Point defects in crystals that contain carbon: calculated density of states near the Fermi level and distance to the site's neighbours

The table lists the density of states near the Fermi level and distance to the site's neighbours of 11 point defects in crystals that contain carbon. We calculate all values with PBE in the unnamed plane-wave code.

```
crystal	crystal structure	defect	DOS within 0.4 eV of the Fermi level (states/eV per atom)	mean distance to neighbours (Å)
NbSi6C7	R3m	16.7% P	0.210	1.863
Si4GeC3	P-43m	P-doped, cell of 64 atoms	0.080	1.980
Ta2CN	P3m1	25% O, −3% biaxial strain in the (0001) plane	0.458	2.183
NbMo3C2N2	P3m1	O-doped, +1.2% biaxial strain in the (0001) plane, cell of 32 atoms	0.332	2.274
Zr3TiWC5	R3m	16.7% Hf	0.246	2.301
TaMoCN	P3m1	25% O	0.399	2.320
Hf2Ti4C3N3	C2	S-doped, cell of 36 atoms	0.321	2.400
Hf2CN	C2/m	Cl-doped, cell of 32 atoms	0.255	2.541
ZrHfAl4C5	R3m	Cl-doped, cell of 33 atoms	0.111	2.688
Ta3AlC2	P6_3/mmc	25% Fe	0.315	2.879
Cu3HgC	R-3m	Pb-doped, cell of 35 atoms	0.286	2.937
```

Pb-doped Cu3HgC has the largest distance to the site's neighbours in the table (2.937 Å), and NbSi6C7 with 16.7% P has the smallest distance to the site's neighbours (1.863 Å). The density of states near the Fermi level and the distance to the site's neighbours show no clear relation in this table.